We calculated the formation energy and volume per atom of 9 crystals that contain barium with PBEsol as implemented in VASP, and the values are collected in the table.

| crystal | structure | formation energy (eV/atom) | volume per atom (Å³) |
|---|---|---|---|
| Ba3Sr3Pb2S2 | P-4m2 | -1.024 | 39.2 |
| BaPtSn | P2_13 | -0.847 | 29.6 |
| Ba3ZrHf2O9 | P4/mmm | -3.458 | 14.4 |
| BaSrSb6 | P4/mmm | -0.452 | 28.8 |
| BaCaTa2O6 | Fm-3m | -2.924 | 13.2 |
| BaIn2AgPd | I4mm | -0.425 | 24.9 |
| Ba3HfPb2O9 | P4/mmm | -2.364 | 15.2 |
| BaSrHf2O6 | I-42m | -3.488 | 13.9 |
| Ba2HfGeO6 | P4/mmm | -2.905 | 13.1 |

The formation energy tended to be higher where the volume per atom was larger, with some exceptions. An exception was Ba3Sr3Pb2S2, whose volume per atom of 39.2 Å³ exceeded the 24.9 Å³ of BaIn2AgPd, while its formation energy of -1.024 eV/atom was lower than the -0.425 eV/atom of BaIn2AgPd. The 5 crystals that contain oxygen had a mean formation energy of -3.028 eV/atom, compared with -0.687 eV/atom for the remainder. Of the crystals in the table, BaIn2AgPd had the highest formation energy (-0.425 eV/atom) and BaSrHf2O6 the lowest formation energy (-3.488 eV/atom).